What follows is a table of 8 crystals of space group P6_3/mmc together with their minimum direct gaps. The values are not measured but calculated, using HSE06 as implemented in VASP. Before these calculations were made, the structures had been relaxed with a different method, PBEsol. The mean atomic mass in the table is not a result of the calculations but follows directly from the chemical formula.

<table>
<tr><th>crystal</th><th>mean atomic mass (u)</th><th>minimum direct gap (eV)</th></tr>
<tr><td>KZnAs</td><td>60</td><td>1.27</td></tr>
<tr><td>NaH</td><td>12</td><td>5.12</td></tr>
<tr><td>CO2</td><td>15</td><td>5.88</td></tr>
<tr><td>SnO2</td><td>50</td><td>3.53</td></tr>
<tr><td>AlAuO2</td><td>64</td><td>2.70</td></tr>
<tr><td>TiO2</td><td>27</td><td>4.88</td></tr>
<tr><td>Sr3BPO3</td><td>44</td><td>3.22</td></tr>
<tr><td>ZnO</td><td>41</td><td>2.76</td></tr>
</table>

A tendency can be seen between the two properties, in that a higher mean atomic mass usually comes with a smaller minimum direct gap. Compare SnO2 and ZnO. Although the mean atomic mass of SnO2 is higher (50 u against 41 u), its minimum direct gap (3.53 eV) is larger than the 2.76 eV of ZnO. Among these crystals the minimum direct gap is largest for CO2, at 5.88 eV, and smallest for KZnAs, at 1.27 eV.